### Band gaps across crystals that contain potassium

For 10 crystals that contain potassium I calculated the band gaps with r2SCAN, using VASP 6.6.1, and collected the results in the table below. Before these calculations, the structures had been relaxed with a different method, PBE. Unlike the other columns, the mean atomic mass is simply worked out from the formula.

```
crystal   structure  mean atomic mass (u)  band gap (eV)
K3P        P6_3/mmc                  37.1          0.552
K5Br2N       P4/mmm                  46.2          0.000
KLaTi2O6       Amm2                  37.0          2.477
K5AgS3        P-62m                  44.4          1.497
KAu4Ge2      I4/mcm                 138.9          0.000
KNbO3           R3m                  36.0          2.825
KCO2           Pbam                  20.8          3.157
KSn3P3         Pnma                  69.7          1.337
K2SiF6        Fm-3m                  24.5          8.124
K2VCS         P-6m2                  34.6          0.000
```

Looking down the columns, crystals with a higher mean atomic mass usually show a smaller band gap. For K5AgS3 and K2VCS, the mean atomic mass is 44.4 u and 34.6 u, and the band gap is 1.497 eV and 0.000 eV. Here the crystal with the higher mean atomic mass has the larger band gap, against the tendency.